# Results for films that contain iodine: electron affinity, ionisation energy and minimum direct gap

The following 9 films that contain iodine were calculated with HSE06 in VASP 6.6.1, and the table gives their electron affinity, ionisation energy and minimum direct gap. Structures were taken from a prior relaxation with PBEsol.

| crystal | crystal structure | film | electron affinity (eV) | ionisation energy (eV) | minimum direct gap (eV) |
|---|---|---|---|---|---|
| Cs2WI2Cl4(110) | – | 7 Å, I at the surface | 4.495 | 4.813 | 0.318 |
| PtI2(010) | P2_1/c | 12.8 Å | 4.970 | 6.088 | 1.176 |
| InI(001) | Cmcm | 11.7 Å | 3.420 | 5.397 | 1.978 |
| Cs2IF(100) | P4/mbm | 8.7 Å | 0.784 | 4.040 | 3.256 |
| MgZnPI(11-20) | P3m1 | 4.3 Å | 2.964 | 6.071 | 3.295 |
| CsI(110) | CsCl type | 12.7 Å | 1.205 | 5.623 | 4.418 |
| NaI(110) | rock salt | 4.5 Å | 2.081 | 6.511 | 4.431 |
| Cs2KI3(001) | – | 10 Å, Cs at the surface | 0.931 | 5.457 | 4.527 |
| Rb2KI3(001) | – | 10 Å, Rb at the surface | 1.209 | 6.157 | 4.949 |

- Crystals with a larger minimum direct gap tend to have a smaller electron affinity, though not in every case.
- A counterexample is NaI(110) against Cs2IF(100): its minimum direct gap is larger (4.431 eV against 3.256 eV), but its electron affinity of 2.081 eV is larger than the 0.784 eV of Cs2IF(100).
- Cs2IF(100) (minimum direct gap 3.256 eV) and MgZnPI(11-20) (minimum direct gap 3.295 eV) are nearly matched in minimum direct gap. Their electron affinities, 0.784 eV and 2.964 eV, are not.